The numbers below are calculated, not measured: volume per atom, lattice parameter c, band gap and formation energy for 8 crystals of space group I2_12_12_1 that contain nitrogen, obtained with PBEsol in Quantum ESPRESSO.

```
crystal,volume per atom (Å³),c (Å),band gap (eV),formation energy (eV/atom)
AlCuBrN,16.187,10.961,0.189,-0.58
LaTiSe2N,19.358,9.796,0.000,-1.46
AlBPN,11.167,9.336,0.587,-0.50
LaTiS2N,17.482,9.321,0.000,-1.70
LaZrNO2,13.898,8.118,2.204,-2.88
LaHfNO2,13.699,8.053,2.443,-2.96
LaTiNO2,12.077,7.726,1.290,-2.84
LaGeNO2,11.546,7.664,0.159,-1.93
```

On the whole, lattice parameter c and formation energy rise together here. Where the lattice parameter c is larger, the formation energy is usually higher as well. For LaZrNO2 and LaGeNO2, the lattice parameter c is 8.118 Å and 7.664 Å, and the formation energy is −2.88 eV/atom and −1.93 eV/atom. Here the crystal with the larger lattice parameter c has the lower formation energy, against the tendency. Compare AlBPN and LaTiS2N. Their lattice parameter c is almost equal, 9.336 Å and 9.321 Å, while the formation energy is −0.50 eV/atom for AlBPN and −1.70 eV/atom for LaTiS2N. Of all the entries, LaGeNO2 has the smallest lattice parameter c (7.664 Å), while AlCuBrN has the largest (10.961 Å). Splitting the table helps here: 4 crystals contain oxygen, with a mean lattice parameter c of 7.890 Å, while the others average 9.854 Å.